The table lists the volume per atom and formation energy of 11 crystals of space group P6_3/mmc, calculated with PBEsol in the unnamed code. The column for mean atomic mass reflects only the formula of each crystal, not any calculated property.

```
crystal,volume per atom (Å³),formation energy (eV/atom),mean atomic mass (u)
Na9Si4,23.496,0.0681,24.56
HfBeSi,13.802,-0.7010,71.86
AlInCd2O5,13.053,-1.7066,49.62
LiNbCl3,27.373,-1.1723,41.24
DyZnTl,22.625,-0.3793,144.09
LiNbF3,17.377,-2.0144,31.37
HfPd3,15.483,-0.8953,124.44
MnNiSi,11.102,-0.4811,47.24
LiNbBr3,31.981,-0.9234,67.91
AlAgS2,19.274,-0.7507,49.74
YAgO2,16.147,-2.3076,57.19
```

The table shows no clear relation between the formation energy and the mean atomic mass. Of the entries, 3 contain silicon. Their formation energy averages -0.3713 eV/atom, against -1.2687 eV/atom for the others. Among the crystals listed, Na9Si4 has the highest formation energy, at 0.0681 eV/atom, and YAgO2 the lowest formation energy, at -2.3076 eV/atom.